### Computed Young's modulus, bulk modulus and maximum zone-centre phonon frequency without LO shift of crystals that contain nickel

Calculations with MACE-MPA-0 in MACE 0.3.16 supply the Young's modulus, bulk modulus and maximum zone-centre phonon frequency without LO shift of 11 crystals that contain nickel, and the table collects the results.

| crystal | Young's modulus (GPa) | bulk modulus (GPa) | max. phonon at Γ, no LO shift (cm⁻¹) |
|---|---|---|---|
| CrNi2B3 (Amm2) | 310.1 | 237 | 708.6 |
| Co3Ni (P4/mmm) | 279.2 | 213 | 236.2 |
| FeCo2Ni (P3m1) | 177.5 | 175 | 242.9 |
| HfAlNi6 (P4/mmm) | 231.7 | 174 | 288.0 |
| BeAl2Ni3 (Cmmm) | 201.9 | 173 | 448.1 |
| NiCu3Ru (I4mm) | 164.1 | 164 | 240.7 |
| Mn2Ni3Au3 (P-4m2) | 140.4 | 148 | 227.7 |
| Al3NiCu (P3m1) | 194.0 | 130 | 363.2 |
| Al5NiCu2Ag2 (Cm) | 118.4 | 103 | 330.6 |
| Cd2Ni3Sn2 (C2/m) | 76.9 | 82 | 219.8 |
| KNi2Hg9 (P6/mmm) | 20.9 | 28 | 177.8 |

The two ends of the table in Young's modulus are CrNi2B3, with 310.1 GPa, and KNi2Hg9, with 20.9 GPa, the former having the highest Young's modulus and the latter the lowest Young's modulus. On the whole, the bulk modulus and the Young's modulus rise together: where the bulk modulus is higher, the Young's modulus is mostly higher too, with some exceptions. FeCo2Ni and BeAl2Ni3 run against this tendency. FeCo2Ni has the higher bulk modulus (175 GPa against 173 GPa), while its Young's modulus of 177.5 GPa is lower than the 201.9 GPa of BeAl2Ni3.